Table of formation energy, density and volume per atom for crystals of three elements

The table lists the formation energy, density and volume per atom of 12 crystals of three elements, as calculated with PBEsol in VASP. Values of mean atomic mass are taken from the formula and were not calculated.

```
crystal    structure  formation energy (eV/atom)  mean atomic mass (u)  density (g/cm³)  volume per atom (Å³)
LiInS           C2/m                     -0.5511                  51.3             3.46                24.592
MoTeO6        P6/mmm                     -1.4223                  39.9             4.52                14.673
TiCdSb2          R3m                      0.1197                 100.9             6.53                25.689
BiSbSe4        P-6m2                     -0.0226                 107.8             6.99                25.619
Zr4GeAs7          Pm                     -0.9034                  80.2             7.16                18.579
YAuTe2          P3m1                     -0.7280                 135.3             7.17                31.344
Ba4PtO6         R-3c                     -2.2013                  76.4             7.32                17.341
HfTiSi2       P2_1/m                     -0.8562                  70.6             7.48                15.676
BaAg2O2        P-3m1                     -0.9642                  77.0             7.55                16.948
TaMoO4       P-42_1m                     -2.3768                  56.8             8.35                11.305
Hg2Pb3Te5       C2/m                     -0.2106                 166.1             8.96                30.766
AlCu2Ir          R3m                     -0.2330                  86.6            11.35                12.663
```

The largest volume per atom in the table is found for YAuTe2 (31.344 Å³), the smallest for TaMoO4 (11.305 Å³). Where the volume per atom is larger, the mean atomic mass is usually higher too. One exception is given by LiInS and AlCu2Ir, with values of volume per atom of 24.592 Å³ and 12.663 Å³ and values of mean atomic mass of 51.3 u and 86.6 u. Here the crystal with the larger volume per atom, LiInS, has the lower mean atomic mass. A mean volume per atom of 15.067 Å³ is found for the 4 crystals that contain oxygen. For the others, the mean is 23.116 Å³.